The numbers below are calculated, not measured. They give distance to the site's neighbours and change in volume per atom for 8 point defects in crystals that contain molybdenum, from r2SCAN runs in VASP.

```json
[
  {"crystal": "Mo2C", "crystal structure": "Pbcn", "defect": "Si-doped, cell of 24 atoms", "mean distance to neighbours (Å)": 2.3361, "change in volume (%)": 4.10},
  {"crystal": "Nb3MoN4", "crystal structure": "Pmm2", "defect": "16.7% Sb", "mean distance to neighbours (Å)": 2.4025, "change in volume (%)": 3.93},
  {"crystal": "TiTaMo2Si8", "crystal structure": "C222", "defect": "12.5% Ga", "mean distance to neighbours (Å)": 2.6767, "change in volume (%)": 1.18},
  {"crystal": "WMo2C3", "crystal structure": "P-6m2", "defect": "Nb-doped, cell of 24 atoms", "mean distance to neighbours (Å)": 2.2338, "change in volume (%)": 0.83},
  {"crystal": "MoPO5", "crystal structure": "P4/n", "defect": "5% N", "mean distance to neighbours (Å)": 1.6584, "change in volume (%)": 0.79},
  {"crystal": "W2MoSi6", "crystal structure": "C222", "defect": "Ta-doped, cell of 36 atoms", "mean distance to neighbours (Å)": 2.6325, "change in volume (%)": 0.63},
  {"crystal": "ZrMo2", "crystal structure": "cubic Laves", "defect": "6.25% Nb", "mean distance to neighbours (Å)": 2.7176, "change in volume (%)": 0.47},
  {"crystal": "Ti3Mo5N8", "crystal structure": "Pmm2", "defect": "6.25% H", "mean distance to neighbours (Å)": 2.2162, "change in volume (%)": 0.16}
]
```

There is no clear trend between distance to the site's neighbours and change in volume per atom in these crystals. The distance to the site's neighbours ranges from 1.6584 Å for MoPO5 with 5% N to 2.7176 Å for ZrMo2 with 6.25% Nb.